### Computed Fermi velocity, maximum zone-centre phonon frequency without LO shift and density for crystals that contain fluorine

We calculated the Fermi velocity, maximum zone-centre phonon frequency without LO shift and density of 6 crystals that contain fluorine with PBEsol, using the unnamed code, and collected the results in the table below.

```
crystal  structure  mean Fermi velocity (×10⁵ m/s)  max. phonon at Γ, no LO shift (cm⁻¹)  density (g/cm³)
AgF      rock salt                             2.1                                   189             7.22
Cs2NF         Imm2                             1.8                                   244             4.89
Ta2F          Fmmm                             5.1                                   445            13.44
Nb2F          Fmmm                             5.2                                   447             7.30
V2F           Fmmm                             3.0                                   511             5.60
Co2NF         C2/m                             2.0                                   547             6.97
```

Of all entries, Nb2F has the highest Fermi velocity (5.2 ×10⁵ m/s) and Cs2NF the lowest Fermi velocity (1.8 ×10⁵ m/s). Ordering the crystals by rising Fermi velocity puts them roughly in order of rising density too. Nb2F and Ta2F run the other way. The Fermi velocity of Nb2F, at 5.2 ×10⁵ m/s, is higher than the 5.1 ×10⁵ m/s of Ta2F, yet the density of Nb2F is lower, at 7.30 g/cm³ against 13.44 g/cm³. In the series V2F 3.0 ×10⁵ m/s, Nb2F 5.2 ×10⁵ m/s, Ta2F 5.1 ×10⁵ m/s, one element moves down its group, but the Fermi velocity neither rises nor falls throughout.